**Volume per atom and formation energy of crystals that contain gallium**

Calculations with revPBE+D3(BJ) in VASP give the volume per atom and formation energy shown here. The set holds 13 crystals that contain gallium.

| crystal | volume per atom (Å³) | formation energy (eV/atom) |
|---|---|---|
| AlGaS3 (R-3) | 17.2 | -0.98 |
| AlGa2InS6 (R3) | 18.5 | -0.83 |
| GaInS3 (R-3) | 19.8 | -0.71 |
| Al2Ga3InN6 (P3m1) | 11.7 | -0.68 |
| Sr2CaGa3Ge3H3 (R3) | 18.0 | -0.52 |
| SrCa2Ga3Ge3H3 (R3) | 17.4 | -0.51 |
| Ga2TeSe (R3m) | 26.5 | -0.39 |
| Al2Ga3InP6 (P3m1) | 20.7 | -0.36 |
| GaAs (zinc blende) | 22.6 | -0.28 |
| Al2Ga3InAs6 (P3m1) | 23.4 | -0.26 |
| Ga2SbAs (R3m) | 25.5 | -0.14 |
| Ga3Sb2As (Imm2) | 26.4 | -0.12 |
| Al2Ga3InSb6 (P3m1) | 29.5 | -0.02 |

As a rule, a larger volume per atom goes with a higher formation energy. Some crystals may not follow it. GaInS3 goes against this. Its volume per atom is larger than that of SrCa2Ga3Ge3H3, 19.8 Å³ against 17.4 Å³. Yet its formation energy is lower: -0.71 eV/atom against -0.51 eV/atom. This is not the only exception. Ga2TeSe has a larger volume per atom than Al2Ga3InAs6, at 26.5 Å³ against 23.4 Å³. But the formation energy of Ga2TeSe is lower than that of Al2Ga3InAs6: -0.39 eV/atom compared with -0.26 eV/atom.